Each row gives change in volume per atom and distance to the site's neighbours for one of 14 point defects in crystals that contain germanium. The values come from r2SCAN calculations in VASP.

```
crystal     crystal structure                      defect  change in volume (%)  mean distance to neighbours (Å)
ThGeTe                 I4/mmm                      25% Sn                 2.195                             3.11
GeSn                     P3m1  Sb-doped, cell of 24 atoms                 2.831                             2.85
CdGeAs2                  Aem2                      25% Sb                 3.313                             2.67
Ti2Pt2SiGe             Pmn2_1  Al-doped, cell of 24 atoms                 0.687                             2.63
Si4GeSn3                 P3m1                    8.33% In                −0.115                             2.56
Hf4Ni7Ge6               Im-3m                    14.3% Pd                 2.248                             2.55
Ge4Sn                    Imm2                    6.25% As                 1.444                             2.53
ZnGeO3                    R3c                      25% Bi                 9.004                             2.31
MgGeN2                   R-3m  Sb-doped, cell of 28 atoms                 6.293                             2.29
GeC                 rock salt   B-doped, cell of 32 atoms                 1.307                             2.23
Ge5SnN8                  R-3m   O-doped, cell of 28 atoms                 1.469                             2.12
Si3Ge3N8                 Imm2  Sb-doped, cell of 28 atoms                 3.689                             2.07
Si5GeC4                    Cm   B-doped, cell of 30 atoms                 1.317                             1.97
Ge3N4                  P6_3/m                    16.7% Ni                 0.270                             1.85
```

We find no clear trend of the change in volume per atom with the distance to the site's neighbours in this set. ThGeTe with 25% Sn has the largest distance to the site's neighbours in the table, at 3.11 Å. Ge3N4 with 16.7% Ni has the smallest, at 1.85 Å. Of the crystals listed, 4 contain nitrogen. Their mean distance to the site's neighbours is 2.08 Å, against 2.54 Å for the others.